# Values of lattice parameters a for crystals of the CsCl type

The following 9 crystals of the CsCl type are shown with lattice parameters a. The calculations used PBE and were run in VASP. The mean atomic mass was not calculated with the other values. It is taken from the formula.

```
crystal  mean atomic mass (u)  a (Å)
SmNb                      122   3.64
ZnAg                       87   3.18
NaI                        75   4.06
CdS                        72   3.41
SiBr                       54   3.52
SrO                        52   3.14
CuP                        47   3.02
NiSi                       43   2.84
FeO                        36   2.65
```

The lattice parameter a is largest for NaI (4.06 Å) and smallest for FeO (2.65 Å). Crystals with a larger lattice parameter a mostly have a higher mean atomic mass too.

SiBr and ZnAg go against this. The lattice parameter a of SiBr is larger, 3.52 Å against 3.18 Å. Yet its mean atomic mass is lower, 54 u against 87 u. ZnAg and SrO nearly match in lattice parameter a, at 3.18 Å and 3.14 Å. They differ clearly in mean atomic mass, at 87 u and 52 u.